**Maximum gap near the Fermi level and substitution energy of point defects in crystals that contain arsenic**

The table gives calculated maximum gap near the Fermi level and substitution energy for 7 point defects in crystals that contain arsenic. The calculations were done in Quantum ESPRESSO at the PBEsol level.

<table>
<tr><th>crystal</th><th>crystal structure</th><th>defect</th><th>max. gap near the Fermi level (eV)</th><th>substitution energy (eV)</th></tr>
<tr><td>B6As</td><td>R-3m</td><td>Se-doped, cell of 28 atoms</td><td>1.9</td><td>1.390</td></tr>
<tr><td>Ag3AsS3</td><td>R3c</td><td>Pb-doped, cell of 28 atoms</td><td>0.7</td><td>−0.146</td></tr>
<tr><td>Al5GaAs6</td><td>P3m1</td><td>Si-doped, cell of 48 atoms</td><td>0.7</td><td>1.243</td></tr>
<tr><td>RuAs2</td><td>Pnnm</td><td>Ir-doped, cell of 24 atoms</td><td>0.4</td><td>0.156</td></tr>
<tr><td>Al3Ga2AsP4</td><td>R3m</td><td>Zn-doped, cell of 30 atoms</td><td>1.3</td><td>1.339</td></tr>
<tr><td>Ga4In2AsP5</td><td>Cm</td><td>Hf-doped, cell of 24 atoms</td><td>0.7</td><td>0.142</td></tr>
<tr><td>Ca6As2Br3Cl3</td><td>P-4m2</td><td>S-doped, cell of 28 atoms</td><td>1.6</td><td>2.092</td></tr>
</table>

- Of all the crystals in the table, S-doped Ca6As2Br3Cl3 has the highest substitution energy (2.092 eV) and Pb-doped Ag3AsS3 the lowest (−0.146 eV).
- When we compare the maximum gap near the Fermi level with the substitution energy, we see that a larger maximum gap near the Fermi level usually comes with a higher substitution energy.
- Pb-doped Ag3AsS3 and Ir-doped RuAs2 depart from this pattern. The maximum gap near the Fermi level is larger for Pb-doped Ag3AsS3 (0.7 eV) than for Ir-doped RuAs2 (0.4 eV), yet the substitution energy of Pb-doped Ag3AsS3, at −0.146 eV, is lower than the 0.156 eV found for Ir-doped RuAs2.

Every defect is neutral, and the energies count atoms as coming from or going to the pure elements.